This table gives formation energy, lattice parameter a and minimum optical phonon frequency for 9 crystals of space group I4/m that contain oxygen. The values are not measured. They were calculated with SevenNet-l3i5, using SevenNet. Only the mean atomic mass does not come from the calculations. It is computed from the formula.

| crystal | mean atomic mass (u) | formation energy (eV/atom) | a (Å) | min. optical phonon at Γ (cm⁻¹) |
|---|---|---|---|---|
| Ca2ZrSnO6 | 38.6 | -2.6909 | 5.6931 | -169.88 |
| Sr2ScNbO6 | 40.9 | -3.0844 | 5.7314 | -67.39 |
| Ca2ZrNbO6 | 36.0 | -2.9221 | 5.6420 | -152.01 |
| La2AlGaO6 | 47.1 | -2.9871 | 5.4539 | -87.94 |
| Ba2ZrPbO6 | 66.9 | -2.4771 | 6.0605 | 12.03 |
| Sr2HfPbO6 | 65.7 | -2.5450 | 5.8584 | -104.02 |
| Sr2PtTeO6 | 59.4 | -1.6319 | 5.7275 | -78.13 |
| Mg4ZnO5 | 24.3 | -2.4252 | 6.7629 | 182.95 |
| Sr2HfNbO6 | 54.3 | -3.0374 | 5.7479 | -58.54 |

The highest minimum optical phonon frequency in the table belongs to Mg4ZnO5 (182.95 cm⁻¹), and the lowest to Ca2ZrSnO6 (-169.88 cm⁻¹). The table shows a tendency for the lattice parameter a to increase with the minimum optical phonon frequency. Some crystals do not fit this tendency. The tendency does not hold for Sr2ScNbO6 and Sr2HfPbO6. For Sr2ScNbO6, the minimum optical phonon frequency is -67.39 cm⁻¹ and the lattice parameter a is 5.7314 Å. For Sr2HfPbO6, they are -104.02 cm⁻¹ and 5.8584 Å. So Sr2ScNbO6 has the higher minimum optical phonon frequency but the smaller lattice parameter a. When a phonon frequency in the table is negative, read it as imaginary. A structure with imaginary frequencies is not stable in the form in which it was computed.